### Band gap and volume per atom of crystals that contain sulfur

Calculated values of the band gap and volume per atom for 10 crystals that contain sulfur are summarized below. The calculations used r2SCAN as implemented in the unnamed plane-wave code.

```
crystal,structure,band gap (eV),volume per atom (Å³)
Cu3SeS2,P3m1,0.00,18.1
Zn2In2Se3S,P4/mmm,0.00,21.2
AgGaS2,Amm2,0.00,19.6
In8Ge2Sb4SeS,Amm2,0.00,32.0
Li3BiS3,R3c,3.02,20.0
LaZnSbS,P4/nmm,0.00,25.6
CuAgGe2P2S2,Pm,0.00,20.1
CdPb5S6,C2/m,1.13,25.6
CuS,P6_3mc,0.00,17.2
Mn2CdHgS4,P3m1,0.49,24.0
```

The volume per atom ranges from 17.2 Å³ for CuS to 32.0 Å³ for In8Ge2Sb4SeS. For these crystals, knowing the volume per atom says little about the band gap. A similar volume per atom does not imply a similar band gap, as Li3BiS3 and CuAgGe2P2S2 show: 20.0 Å³ and 20.1 Å³ in volume per atom, but 3.02 eV and 0.00 eV in band gap.